For 7 sheets that contain tellurium, the effective electron mass, energy above the bulk and minimum direct gap listed here come from calculations with rev-vdW-DF2, carried out in VASP.

| crystal | form | electron mass (mₑ) | energy above the bulk (J/m²) | minimum direct gap (eV) |
|---|---|---|---|---|
| Bi2Te3 | 2 layers | 0.080 | 0.353 | 0.6 |
| Ga2TeSe | 2 layers | 0.134 | 0.271 | 0.8 |
| SnPbTe2 | single layer | 0.103 | 0.432 | 0.9 |
| BiSb3Te5Se | single layer | 0.098 | 0.357 | 0.9 |
| WTe2 | 3 layers | 0.446 | 0.389 | 1.0 |
| Ga3In3Te2Se4 | single layer | 0.159 | 0.244 | 1.2 |
| WMoTe2S2 | 2 layers | 0.505 | 0.333 | 1.3 |

There is a general trend linking the two properties. Crystals whose effective electron mass is larger mostly have a minimum direct gap that is larger too. The trend does not always hold. Ga2TeSe has a larger effective electron mass than BiSb3Te5Se (0.134 mₑ against 0.098 mₑ), yet its minimum direct gap is smaller: 0.8 eV compared with 0.9 eV. The 3 crystals in the table that contain selenium have a mean effective electron mass of 0.130 mₑ, compared with 0.283 mₑ for the rest. Of all the crystals listed, WMoTe2S2 has the largest effective electron mass, namely 0.505 mₑ, and Bi2Te3 the smallest, namely 0.080 mₑ.